For this report, 13 crystals that contain tellurium were studied. Their density and mean nearest-neighbour distance, as calculated with PET-OMat-S in UPET, are shown in the table.

| crystal | structure | density (g/cm³) | mean nearest-neighbour distance (Å) |
|---|---|---|---|
| Zn2BeTeS2 | Imm2 | 4.4 | 2.33 |
| PtTeS | P3m1 | 8.9 | 2.56 |
| MgZnTeSe | Cc | 4.3 | 2.57 |
| Mg5TeSe4 | I-4m2 | 3.3 | 2.63 |
| BeCd2Te3 | P3m1 | 5.4 | 2.66 |
| Sn4Te2SeS5 | Cm | 4.9 | 2.68 |
| MnCoTe2 | P-3m1 | 7.7 | 2.69 |
| AlAuTe2 | I-42d | 6.4 | 2.69 |
| Cd4TeSe3 | P6_3mc | 5.4 | 2.71 |
| Cd2Pb2TeSeS2 | Amm2 | 5.8 | 2.72 |
| SrGa2Te4 | Cccm | 5.1 | 2.78 |
| Cd5Te4S | I4/mmm | 6.7 | 2.88 |
| Ba2Sr2TeSe3 | P4/mmm | 4.7 | 3.30 |

Of the crystals in the table, Ba2Sr2TeSe3 has the largest mean nearest-neighbour distance, at 3.30 Å, and Zn2BeTeS2 has the smallest mean nearest-neighbour distance, at 2.33 Å. In this table, there is no clear relation between the mean nearest-neighbour distance and the density. PtTeS and MgZnTeSe are almost equal in mean nearest-neighbour distance, at 2.56 Å and 2.57 Å, yet they differ clearly in density, which is 8.9 g/cm³ for PtTeS and 4.3 g/cm³ for MgZnTeSe.